For 14 crystals of three elements, the band gaps were calculated with GPAW with local orbitals at the LDA level. The results are given in the table. The geometries used were obtained from a preceding relaxation with PBEsol. Unlike the other quantities, the mean atomic mass follows from the composition alone and was not obtained from the calculations.

\begin{tabular}{lrrr}
\hline
crystal & structure & band gap (eV) & mean atomic mass (u) \\
\hline
CuSnBi2 & Pm & 0.0 & 150 \\
CuAu2Sn & P4mm & 0.0 & 144 \\
ZnHgSe2 & P3m1 & 0.0 & 106 \\
ScAuSi & half-Heusler & 0.4 & 90 \\
YTiSn & P4/nmm & 0.0 & 85 \\
LiAlTe2 & I-42d & 2.4 & 72 \\
CaCd2P2 & P-3m1 & 0.8 & 65 \\
GePbO4 & Cmmm & 0.0 & 57 \\
CaZn2P2 & P-3m1 & 0.7 & 47 \\
VCu3S4 & P-43m & 1.0 & 46 \\
In2Si2O7 & C2/m & 2.7 & 36 \\
CaMg2P2 & P-3m1 & 1.3 & 30 \\
Si2GeO6 & C222 & 4.6 & 25 \\
CaBe2P2 & P-3m1 & 0.6 & 24 \\
\hline
\end{tabular}

The 3 crystals that contain silicon have a mean band gap of 2.6 eV, while the mean for the others is 0.6 eV. A larger band gap is, in most cases, accompanied by a lower mean atomic mass.

Not every pair fits. For LiAlTe2 the band gap is 2.4 eV and the mean atomic mass is 72 u. For CaBe2P2 they are 0.6 eV and 24 u. The mean atomic mass of LiAlTe2 is higher, although its band gap is larger. For ScAuSi relative to GePbO4, too, the tendency is not observed. With 0.4 eV against 0.0 eV, the band gap of ScAuSi is larger, whereas its mean atomic mass of 90 u is higher than the value of 57 u found for GePbO4.